This memo reports the distance to the site's neighbours, substitution energy and change in volume per atom of 10 point defects in crystals that contain vanadium. All values were calculated with PET-OMat-S using UPET 0.3.1.

| crystal | crystal structure | defect | mean distance to neighbours (Å) | substitution energy (eV) | change in volume (%) |
|---|---|---|---|---|---|
| ZrHfVN3 | P3m1 | W-doped, cell of 24 atoms | 2.25 | 3.57 | -1.602 |
| Zr3VN4 | Pm-3m | Ta-doped, cell of 32 atoms | 2.25 | -0.07 | 0.541 |
| VCoSi | half-Heusler | Zn-doped, cell of 24 atoms | 2.41 | 2.36 | 0.779 |
| VMn2Al | Heusler | Ga-doped, cell of 32 atoms | 2.52 | 0.33 | 0.027 |
| V7Co | Im-3m | Ti-doped, cell of 32 atoms | 2.61 | 0.43 | 0.698 |
| V3Pt | Pm-3n | Cu-doped, cell of 32 atoms | 2.65 | 1.81 | -0.752 |
| VW3Si6Ge2 | C2/m | Ga-doped, cell of 36 atoms | 2.68 | 0.67 | 0.601 |
| V3Cu2 | I4/mmm | Zn-doped, cell of 25 atoms | 2.75 | -0.13 | 0.653 |
| VPt3 | Cu3Au type | Ti-doped, cell of 32 atoms | 2.78 | -1.56 | 0.371 |
| HfV2 | cubic Laves | Ta-doped, cell of 24 atoms | 3.02 | -0.35 | -0.944 |

In general, crystals with a higher substitution energy have a smaller distance to the site's neighbours, although the relation is not strict. One exception is Cu-doped V3Pt, compared with Ta-doped Zr3VN4. Although the substitution energy of Cu-doped V3Pt is higher (1.81 eV against -0.07 eV), its distance to the site's neighbours (2.65 Å) is larger than that of Ta-doped Zr3VN4 (2.25 Å). The energies listed are for neutral defects, where atoms are exchanged with the pure elements.